Calculated maximum atomic spin moment and mean nearest-neighbour distance for 6 crystals of space group C2/m. Method: r2SCAN+D3(BJ). Code: VASP. Mean atomic mass was taken from the chemical formula. No calculation involved.

| crystal | mean atomic mass (u) | max. spin moment of an atom (μB) | mean nearest-neighbour distance (Å) |
|---|---|---|---|
| MnH4Cl2O2 | 18.0 | 4.5 | 1.372 |
| MnH4S2Cl2 | 21.6 | 4.5 | 1.709 |
| Ti2VTe2S4 | 58.9 | 1.7 | 2.434 |
| Hf2VTe2S4 | 87.9 | 1.6 | 2.548 |
| O | 16.0 | 0.8 | 1.223 |
| CuCl2 | 44.8 | 0.6 | 2.277 |

Sorting by maximum atomic spin moment says little about mean nearest-neighbour distance here. Split the table. The 3 crystals that contain chlorine have a mean maximum atomic spin moment of 3.2 μB. The remaining ones have 1.4 μB.